Films that contain germanium and their electron affinity, ionisation energy and band gap

The table lists 8 films that contain germanium. For each, it gives the electron affinity, ionisation energy and band gap. All values were calculated with PBE in ABINIT 10.8.3.

```
crystal          crystal structure                    film  electron affinity (eV)  ionisation energy (eV)  band gap (eV)
Si2Ge(010)                    Imm2        17.7 Å, H-capped                   3.740                     4.5          0.793
SiGe(110)              zinc blende         9.9 Å, H-capped                   3.437                     4.6          1.119
Si2GeSn(11-20)                 R3m         8.2 Å, H-capped                   3.476                     4.6          1.131
Sc2GeTe3Se(010)               Imm2                   5.9 Å                   4.188                     4.7          0.527
Si2GeN4(010)                P2_1/m                   7.5 Å                   4.848                     5.8          0.978
Si2GeO6(001)                     –  8 Å, Ge at the surface                   5.163                     6.3          1.140
TiGe2O6(001)                    C2                  17.6 Å                   4.216                     8.1          3.920
SiGeO4(100)                   Cmmm                   6.1 Å                   5.073                     8.2          3.092
```

Among these crystals, SiGeO4(100) has the highest ionisation energy. Si2Ge(010) has the lowest one. The ionisation energy tends to follow the electron affinity. Crystals whose electron affinity is larger mostly have an ionisation energy that is higher.

An exception is Si2Ge(010) compared with SiGe(110). Its electron affinity is larger: 3.740 eV versus 3.437 eV. Its ionisation energy is lower: 4.5 eV versus 4.6 eV. Split the table into two groups. The 3 crystals that contain oxygen have a mean ionisation energy of 7.5 eV. The rest average 4.8 eV. Sc2GeTe3Se(010) and TiGe2O6(001) are close in electron affinity, with 4.188 eV and 4.216 eV. They differ clearly in ionisation energy. The values are 4.7 eV and 8.1 eV.